For each of 9 films that contain germanium, the ionisation energy, electron affinity and minimum direct gap given in the table were obtained from r2SCAN calculations carried out with the unnamed code. The crystal structures used in these calculations had previously been relaxed with PBEsol.

| crystal | crystal structure | film | ionisation energy (eV) | electron affinity (eV) | minimum direct gap (eV) |
|---|---|---|---|---|---|
| SiGe2C(11-20) | P3m1 | 3.5 Å | 5.0 | 4.41 | 0.6 |
| ScGe2SbTe5(010) | Cm | 11.9 Å | 4.8 | 3.90 | 0.9 |
| Si3GeC(010) | Cm | 7.1 Å | 5.0 | 4.87 | 0.3 |
| SiGe(100) | C2/c | 9.6 Å, H-capped | 4.8 | 3.46 | 1.3 |
| Ge3Sn(110) | C2/m | 8.0 Å, H-capped | 4.9 | 3.49 | 1.4 |
| Si2Ge3Sn(11-20) | P3m1 | 6.1 Å, H-capped | 4.8 | 3.14 | 1.7 |
| SiGe2Sn(11-20) | P3m1 | 6.2 Å, H-capped | 5.2 | 3.07 | 2.3 |
| Ge2Sn(11-20) | P3m1 | 8.5 Å, H-capped | 4.6 | 3.60 | 1.2 |
| GeSn(11-20) | P3m1 | 6.5 Å, H-capped | 4.8 | 3.68 | 1.3 |

SiGe2Sn(11-20) shows the largest minimum direct gap in the set, 2.3 eV, while the smallest minimum direct gap, 0.3 eV, is found for Si3GeC(010). The data suggest an inverse tendency: where the electron affinity is larger, the minimum direct gap is usually smaller. Ge3Sn(110) and SiGe(100) go against this tendency. Ge3Sn(110) has the larger electron affinity of the two (3.49 eV against 3.46 eV). Yet its minimum direct gap is larger: 1.4 eV against 1.3 eV. The mean minimum direct gap is 1.6 eV for the 5 entries that contain tin and 0.8 eV for all other entries.